## Computed bulk modulus, band gap, elastic constant C33 and shear modulus for crystals of space group P4mm that contain phosphorus

The table below lists the bulk modulus, band gap, elastic constant C33 and shear modulus of 8 crystals of space group P4mm that contain phosphorus, which I calculated with PBEsol in VASP 6.6.1.

| crystal | bulk modulus (GPa) | band gap (eV) | C33 (GPa) | shear modulus (GPa) |
|---|---|---|---|---|
| BaCa2AsP | 29.58 | 1.6 | 41.0 | 8.96 |
| K2Mg2SbP | 27.08 | 1.1 | 40.4 | 18.05 |
| Rb2Mg2SbP | 24.09 | 1.1 | 32.9 | 16.38 |
| Cs2Mg2SbP | 20.72 | 0.9 | 25.5 | 15.48 |
| Na2Mg2SbP | 33.47 | 0.8 | 61.9 | 19.51 |
| BaPd2SbP | 62.10 | 0.0 | 71.3 | 30.62 |
| BaPd2GeP | 88.04 | 0.0 | 127.9 | 44.73 |
| GaInSbP | 49.75 | 0.0 | 76.5 | 13.45 |

The bulk modulus and the band gap mostly move in opposite directions in this table: a higher bulk modulus usually goes with a smaller band gap. This does not hold for BaCa2AsP and Cs2Mg2SbP. Although the bulk modulus of BaCa2AsP is higher (29.58 GPa compared with 20.72 GPa), its band gap of 1.6 eV is larger than the 0.9 eV of Cs2Mg2SbP. The 4 crystals that contain magnesium have a mean band gap of 1.0 eV, compared with 0.4 eV for the others.

Whether all of these crystals can be prepared is not something these calculations show. Several exist only as hypothetical structures.